Transverse speed of sound, minimum optical phonon frequency and longitudinal speed of sound computed for crystals of space group Cmmm that contain iridium

For 8 crystals of space group Cmmm that contain iridium, transverse speed of sound, minimum optical phonon frequency and longitudinal speed of sound were calculated with PET-OMat-S using UPET. The results are given below.

| crystal | transverse speed of sound (km/s) | min. optical phonon at Γ (cm⁻¹) | longitudinal speed of sound (km/s) |
|---|---|---|---|
| VIr3O8 | 3.2 | 165 | 6.1 |
| Ir3RuO8 | 3.1 | 161 | 6.3 |
| Ir2RuWO8 | 3.1 | 159 | 6.2 |
| MnIr5 | 3.1 | 106 | 5.0 |
| Al4NiCuIr2 | 2.9 | 78 | 5.4 |
| Ag2Ir3Ru5 | 2.7 | 67 | 5.1 |
| Al6CuPt3Ir2 | 2.3 | 62 | 4.7 |
| YIr2ReSi2 | 2.8 | 46 | 5.2 |

Of all entries, VIr3O8 has the highest minimum optical phonon frequency, 165 cm⁻¹, and YIr2ReSi2 the lowest, 46 cm⁻¹. The data show a tendency for a higher minimum optical phonon frequency to go with a higher transverse speed of sound. The tendency does not hold for Ag2Ir3Ru5 compared with YIr2ReSi2. Although the minimum optical phonon frequency of Ag2Ir3Ru5 is higher (67 cm⁻¹ against 46 cm⁻¹), its transverse speed of sound, 2.7 km/s, is lower than the 2.8 km/s of YIr2ReSi2.

The calculations leave open whether every crystal here can be made. Several may exist only on paper.